Point defects in crystals that contain potassium compared by gap between filled and empty levels and change in volume per atom

The table covers 12 point defects in crystals that contain potassium. Each row gives gap between filled and empty levels and change in volume per atom as calculated with PBE, using the unnamed code.

```
crystal,crystal structure,defect,gap between filled and empty levels (eV),change in volume (%)
K2TaNbO6,P4/mmm,"Ru-doped, cell of 40 atoms",0.271,-0.919
KCl,rock salt,"Se-doped, cell of 32 atoms",0.000,1.480
KBa4Sb3O,Fmmm,"La-doped, cell of 36 atoms",0.000,-1.357
KSn2Cl5,I4/mcm,"Cs-doped, cell of 32 atoms",3.002,3.201
K2Al2Sb2O7,P-3m1,"Si-doped, cell of 26 atoms",1.224,-1.563
K2PdBr4,P4/mmm,"Se-doped, cell of 28 atoms",0.132,0.143
KSbSe2,P2/c,"Bi-doped, cell of 32 atoms",0.321,1.954
KZnF3,cubic perovskite,"Cu-doped, cell of 40 atoms",0.000,-0.265
KCrP2S7,C2,4.76% As,0.797,0.619
KSbO3,R-3,"Mo-doped, cell of 40 atoms",0.367,-0.196
KNbO3,P4mm,"N-doped, cell of 40 atoms",0.000,0.101
KIn2AgS4,I-4,6.25% Cl,0.000,0.935
```

The change in volume per atom tells you little about the gap between filled and empty levels here. The two show no clear link in this table.